### Calculated ionisation energy and band gap for films that contain scandium

The table below lists the ionisation energy and band gap of 10 films that contain scandium, all calculated with r2SCAN+D3(BJ)-ATM in the unnamed plane-wave code.

```
crystal          crystal structure                    film  ionisation energy (eV)  band gap (eV)
ScInN2(11-20)                 P3m1                   7.1 Å                    4.69           1.61
YSc4InN6(110)                    –  9 Å, In at the surface                    4.24           0.87
YScInN3(010)                  Imm2                   4.7 Å                    3.88           1.78
ScAlN2(110)                 P4/mmm                  15.0 Å                    3.74           1.52
ScVO4(001)                  I4_1/a                  10.6 Å                    8.12           2.78
YSc2N3(001)                   Cmcm                   4.7 Å                    3.18           1.04
ScN(001)                 rock salt                   6.8 Å                    3.61           0.53
ScHfTaO6(100)               P4_2nm                   9.6 Å                    8.10           4.17
Sc6TeO12(11-20)                R-3                   9.2 Å                    5.46           3.80
LaScO3(001)                   Pnma                   8.5 Å                    5.95           4.06
```

There is a general tendency in the table for a higher ionisation energy to go along with a larger band gap. Compare YSc4InN6(110) and ScAlN2(110): the ionisation energy is higher for YSc4InN6(110) (4.24 eV, against 3.74 eV), while the band gap is smaller (0.87 eV, against 1.52 eV).